For 16 films that contain selenium, the ionisation energy, electron affinity and minimum direct gap below were calculated with HSE06@PBE in GPAW 26.7.0. All crystal structures had first been relaxed with r2SCAN.

```
crystal,crystal structure,film,ionisation energy (eV),electron affinity (eV),minimum direct gap (eV)
PbSe(001),rock salt,15.5 Å,4.8,3.7,1.117
LiGaSe2(110),I-42d,4.2 Å,6.7,3.1,3.646
Mg2SeS(100),Pmmn,9.4 Å,5.6,3.5,2.078
CdSe(110),zinc blende,11.0 Å,6.2,4.3,1.960
Pb2SeS(11-20),R-3m,8.6 Å,5.0,3.2,1.865
PtSnSe(001),P2_13,12.7 Å,5.5,4.6,0.950
MgCd2Te2Se(11-20),P3m1,4.5 Å,6.2,3.1,3.031
Li2Se(110),antifluorite,12.8 Å,5.8,1.8,4.000
Bi2SeO2(101),I4/mmm,3.7 Å,5.6,3.2,2.720
Cd2HgSeS2(010),Cm,8.3 Å,6.4,4.3,2.047
Cd3Se2S(010),Cmc2_1,3.7 Å,6.3,3.6,2.661
ZnIn2Se4(101),I-42m,10.2 Å,6.4,4.5,1.924
MgZnSeS(11-20),R3m,8.1 Å,6.8,3.2,3.530
LiInSe2(010),Pna2_1,8.4 Å,6.6,3.8,2.793
Cd3TeSeS(100),Imm2,8.7 Å,5.9,4.0,1.883
CdPbSeS(11-20),R3m,8.1 Å,5.3,3.1,2.476
```

Crystals with a larger minimum direct gap mostly have a smaller electron affinity. The tendency does not hold for LiInSe2(010) against Pb2SeS(11-20). With a minimum direct gap of 2.793 eV against 1.865 eV, LiInSe2(010) still has an electron affinity of 3.8 eV, which is larger than the 3.2 eV of Pb2SeS(11-20). The largest minimum direct gap belongs to Li2Se(110), at 4.000 eV, and the smallest minimum direct gap to PtSnSe(001), at 0.950 eV. The 3 crystals that contain lithium have a mean minimum direct gap of 3.480 eV, the others one of 2.172 eV.